Crystals of two elements compared by densities of states near the Fermi level

For 17 crystals of two elements, the table gives densities of states near the Fermi level. Everything in it was computed with BLYP in Quantum ESPRESSO. For the geometries, I used structures that had already been relaxed with PBEsol, a different method. The mean atomic mass column comes straight from the formula, not from the calculations.

```
crystal              DOS within 0.2 eV of the Fermi level (states/eV per atom)  mean atomic mass (u)
TaN (WC type)                                                            0.034                    97
Si3C (P-4m2)                                                             0.107                    24
HfN (NiAs type)                                                          0.255                    96
InAu3 (Pmmn)                                                             0.317                   176
Al2Cu (I4/mcm)                                                           0.338                    39
CuSe (P4_2/mmc)                                                          0.344                    71
In2Cu (I4/mcm)                                                           0.365                    98
CaCu5 (P6/mmm)                                                           0.405                    60
AgSn (P-3m1)                                                             0.429                   113
NiCu3 (Cu3Au type)                                                       0.497                    62
NbMo3 (P4/mmm)                                                           0.541                    95
Fe2Pd (I4/mmm)                                                           0.801                    73
TiS (R-3m)                                                               0.809                    40
AlFe (P2_13)                                                             0.970                    41
La2Bi (I4/mmm)                                                           1.375                   162
CuIr2 (I4/mcm)                                                           1.378                   149
TiNi2 (cubic Laves)                                                      1.432                    55
```

The highest density of states near the Fermi level here belongs to TiNi2, at 1.432 states/eV per atom. The lowest density of states near the Fermi level belongs to TaN, at 0.034 states/eV per atom. Comparing the density of states near the Fermi level with the mean atomic mass across the table, there is no clear pattern.